**Table of crystals of three elements with computed maximum zone-centre phonon frequency without LO shift and mean nearest-neighbour distance**

Here we have 11 crystals of three elements. Their maximum zone-centre phonon frequency without LO shift and mean nearest-neighbour distance were computed with PET-OMat-S, using UPET 0.3.1.

| crystal | structure | max. phonon at Γ, no LO shift (cm⁻¹) | mean nearest-neighbour distance (Å) |
|---|---|---|---|
| HfGe5N8 | I-4 | 839 | 1.872 |
| Li2IrO3 | C2/m | 859 | 1.883 |
| Si2PbC3 | P3m1 | 849 | 1.937 |
| CoPdB2 | P2_1/m | 930 | 1.985 |
| TaRu3N4 | P-3m1 | 549 | 2.087 |
| Cu4As2S | P4/mmm | 228 | 2.452 |
| Fe2SbAs | Amm2 | 271 | 2.462 |
| Co6Ni5Rh | P3m1 | 288 | 2.468 |
| Fe2SbBr | R-3m | 246 | 2.639 |
| Cd5Te2S3 | I-4m2 | 252 | 2.670 |
| NiAgAu2 | F-43m | 161 | 2.762 |

For most of these crystals, a larger mean nearest-neighbour distance goes along with a lower maximum zone-centre phonon frequency without LO shift. The tendency does not hold for CoPdB2 compared with HfGe5N8. Although the mean nearest-neighbour distance of CoPdB2 is larger, at 1.985 Å against 1.872 Å, its maximum zone-centre phonon frequency without LO shift of 930 cm⁻¹ is higher than the 839 cm⁻¹ of HfGe5N8.